For each of 14 crystals of four elements, the table gives volume per atom and maximum zone-centre phonon frequency without LO shift. The values come from calculations with PBEsol, carried out in the unnamed code.

\begin{tabular}{lrr}
\hline
crystal & volume per atom (Å³) & max. phonon at Γ, no LO shift (cm⁻¹) \\
\hline
SiBPN4 (R3) & 11.8 & 1366.06 \\
Sc3Al2BN6 (C2/m) & 10.4 & 1300.91 \\
Zn2GaPN4 (I-4) & 10.6 & 865.01 \\
Sr2ZrTiO6 (Amm2) & 13.1 & 767.85 \\
NbRu2PbO6 (P4/mmm) & 11.5 & 733.54 \\
BaZr2GeO6 (Pmm2) & 14.3 & 708.37 \\
La2SnPbO6 (R-3) & 15.9 & 588.53 \\
MgCdPb2N4 (I-4) & 15.9 & 533.32 \\
Al2Ga4As3P3 (P3m1) & 21.4 & 436.00 \\
Mg4TeSe2S (P3m1) & 26.8 & 366.09 \\
Cu2GePbS4 (I-4) & 21.2 & 343.32 \\
Al2GaInSb4 (R3m) & 30.3 & 318.99 \\
Mg2HfGeSe6 (R3) & 23.1 & 242.84 \\
ZnCuAgPt (Pmm2) & 14.2 & 203.43 \\
\hline
\end{tabular}

The volume per atom is largest for Al2GaInSb4 (30.3 Å³) and smallest for Sc3Al2BN6 (10.4 Å³). Where the volume per atom is larger, the maximum zone-centre phonon frequency without LO shift is mostly lower. An exception is Al2Ga4As3P3: its volume per atom is larger than that of ZnCuAgPt (21.4 Å³ against 14.2 Å³), but its maximum zone-centre phonon frequency without LO shift is higher (436.00 cm⁻¹ against 203.43 cm⁻¹). Averaged over the 4 crystals that contain nitrogen, the volume per atom is 12.2 Å³. Over the others it is 19.2 Å³.